Table of densities of states near the Fermi level, crystals that contain lithium

Calculations with PBE in CP2K 2026.2 gave the densities of states near the Fermi level shown here. The set covers 7 crystals that contain lithium. Before these calculations, the geometries were relaxed with r2SCAN. The mean atomic mass is not a calculated result. It follows from the formula.

```
crystal    structure  DOS within 0.2 eV of the Fermi level (states/eV per atom)  mean atomic mass (u)
LiPt           P2_13                                                      0.611                101.01
LiPt7          Fm-3m                                                      1.081                171.56
LiSc2Ga2      P4/mbm                                                      0.755                 47.26
LiAu5          F-43m                                                      0.202                165.30
LiScGe        P6_3mc                                                      0.236                 41.51
Li2NbBiO6       P4/m                                                      0.018                 41.18
LiAl           Fd-3m                                                      0.177                 16.96
```

The density of states near the Fermi level spans from 0.018 states/eV per atom for Li2NbBiO6 to 1.081 states/eV per atom for LiPt7. In most cases, where the mean atomic mass is higher, the density of states near the Fermi level is higher. LiAu5 goes against this. Its mean atomic mass is higher than that of LiSc2Ga2 (165.30 u against 47.26 u). Yet its density of states near the Fermi level is lower (0.202 states/eV per atom against 0.755 states/eV per atom).